# Data for films that contain germanium: density of states near the Fermi level and work function

In the table below, 9 films that contain germanium are listed together with their density of states near the Fermi level and work function, which were calculated with optB88-vdW using SIESTA. Prior to these calculations, all structures were relaxed with PBE.

```
crystal        crystal structure    film  DOS within 0.2 eV of the Fermi level (states/eV per atom)  work function (eV)
Ni2SiGe(100)              Pmn2_1   6.8 Å                                                      0.446               4.594
CoNiSiGe(001)             P2_1/m  17.8 Å                                                      0.564               4.463
MoSiGe(001)                 Cmcm  11.6 Å                                                      0.566               4.246
ZrSiGe(010)                 Fdd2   6.8 Å                                                      0.681               3.507
AlGeAsSe(110)             P4/mmm   5.5 Å                                                      0.218               4.472
RbRu2Ge2(010)               Fddd   8.0 Å                                                      0.691               3.324
LaRhGe3(100)                I4mm   4.5 Å                                                      0.758               4.191
Ca2GeSn(010)                Amm2   9.4 Å                                                      0.611               2.800
NiPdGe2(010)              Pmn2_1  11.2 Å                                                      0.456               4.592
```

A higher density of states near the Fermi level tends to go with a smaller work function in this table. This does not hold for LaRhGe3(100) and Ca2GeSn(010). The density of states near the Fermi level of LaRhGe3(100) is higher (0.758 states/eV per atom against 0.611 states/eV per atom), but its work function is larger (4.191 eV against 2.800 eV). In this set, the work function is largest for Ni2SiGe(100) and smallest for Ca2GeSn(010), with values of 4.594 eV and 2.800 eV.